Listed below are the distance to the site's neighbours, change in volume per atom, substitution energy and gap between filled and empty levels of 12 tin-doped crystals that contain germanium. All values were obtained from PBEsol calculations in GPAW.

| crystal | crystal structure | defect | mean distance to neighbours (Å) | change in volume (%) | substitution energy (eV) | gap between filled and empty levels (eV) |
|---|---|---|---|---|---|---|
| Zn2SiGeP4 | I-4 | Sn-doped, cell of 32 atoms | 2.48 | 2.2 | 0.71 | 1.058 |
| Si6Ge | Cm | Sn-doped, cell of 28 atoms | 2.54 | 1.6 | 0.43 | 0.389 |
| Si7Ge3 | R3m | Sn-doped, cell of 30 atoms | 2.55 | 1.5 | 0.41 | 0.325 |
| Si2Ge3 | R3m | Sn-doped, cell of 30 atoms | 2.55 | 1.6 | 0.36 | 0.339 |
| Si7Ge5 | R3 | Sn-doped, cell of 24 atoms | 2.56 | 1.9 | 0.37 | 0.233 |
| SiGe | Imm2 | Sn-doped, cell of 30 atoms | 2.56 | 1.5 | 0.35 | 0.332 |
| ZnGeP2 | I-42d | Sn-doped, cell of 32 atoms | 2.57 | 2.1 | 1.53 | 0.000 |
| SiGe3 | P3m1 | Sn-doped, cell of 36 atoms | 2.57 | 1.3 | 0.26 | 0.000 |
| SiGe2 | I-4m2 | Sn-doped, cell of 30 atoms | 2.59 | 1.5 | 0.27 | 0.406 |
| CoGe | P2_13 | Sn-doped, cell of 32 atoms | 2.70 | 1.7 | 0.88 | 0.000 |
| Li2GePbSe4 | I-4 | Sn-doped, cell of 32 atoms | 2.87 | −0.3 | 0.35 | 0.380 |
| Ba2Ge | Pnma | Sn-doped, cell of 24 atoms | 3.61 | 1.6 | −0.31 | 0.000 |

With 1.53 eV, the substitution energy of Sn-doped ZnGeP2 is the highest in the set. With −0.31 eV, that of Sn-doped Ba2Ge is the lowest. Crystals with a higher substitution energy tend to have a larger change in volume per atom, although not without exception. Sn-doped Li2GePbSe4 and Sn-doped Ba2Ge do not follow this trend. Sn-doped Li2GePbSe4 has the higher substitution energy (0.35 eV against −0.31 eV), but its change in volume per atom is smaller (−0.3 % against 1.6 %). A further exception is Sn-doped Si6Ge: its substitution energy of 0.43 eV is higher than that of Sn-doped Si7Ge5 (0.37 eV), yet its change in volume per atom of 1.6 % is smaller than that of Sn-doped Si7Ge5 (1.9 %).

The pure elements serve as the reference for exchanged atoms, and all defects are neutral.